The following table contains calculated elastic constant C33 and Debye temperature for 12 crystals that contain silver. The calculations were done with PET-OMat-S in UPET 0.3.1.

| crystal | structure | C33 (GPa) | elastic Debye temperature (K) |
|---|---|---|---|
| Al2NiAgRu | I4mm | 187 | 413.2 |
| Nb2AgRu3 | R-3m | 324 | 365.3 |
| Ti3Co4Ag | R-3m | 236 | 362.7 |
| Ni2AgRh | P3m1 | 267 | 338.5 |
| Al2Cu2Ag | R-3m | 219 | 327.6 |
| Ca3Ag3AsP2 | P-6 | 113 | 327.1 |
| CuAgRh | P3m1 | 236 | 311.3 |
| Al2AgAsSe2 | I-4m2 | 80 | 263.7 |
| CuAg2O2 | R-3m | 180 | 236.7 |
| AgPdSn | I4/mmm | 121 | 213.4 |
| Ag2PSe | R-3m | 105 | 198.7 |
| MnCuAgSnSe4 | I-4 | 62 | 195.0 |

As a rule, though with some exceptions, I find a higher Debye temperature for crystals whose elastic constant C33 is higher. The tendency does not hold for Ni2AgRh and Al2NiAgRu. The elastic constant C33 of Ni2AgRh is higher (267 GPa, against 187 GPa for Al2NiAgRu). Its Debye temperature is lower (338.5 K, against 413.2 K). The mean elastic constant C33 is 82 GPa among the 3 crystals that contain selenium and 209 GPa among the others.